For 8 single layers that contain sulfur I computed the mean nearest-neighbour distance, density of states near the Fermi level and work function with LDA in SIESTA. The table gives the results.

```
crystal	mean nearest-neighbour distance (Å)	DOS within 0.2 eV of the Fermi level (states/eV per atom)	work function (eV)
FeS	2.140	0.50	4.929
Ta2PbS6	2.494	0.29	6.118
TaPtSeS3	2.414	0.63	5.091
GePbSe2S2	2.534	0.24	5.917
TiVS4	2.345	0.54	5.795
TaNbPdS6	2.386	0.15	5.811
TiSnSe3S	2.518	0.20	5.927
NbSnS4	2.478	0.44	5.797
```

The work function ranges from 4.929 eV for FeS to 6.118 eV for Ta2PbS6. Crystals with a larger work function mostly have a larger mean nearest-neighbour distance as well. Ta2PbS6 and GePbSe2S2 go against this. Ta2PbS6 has the larger work function of the two (6.118 eV against 5.917 eV), but its mean nearest-neighbour distance of 2.494 Å is smaller than the 2.534 Å of GePbSe2S2.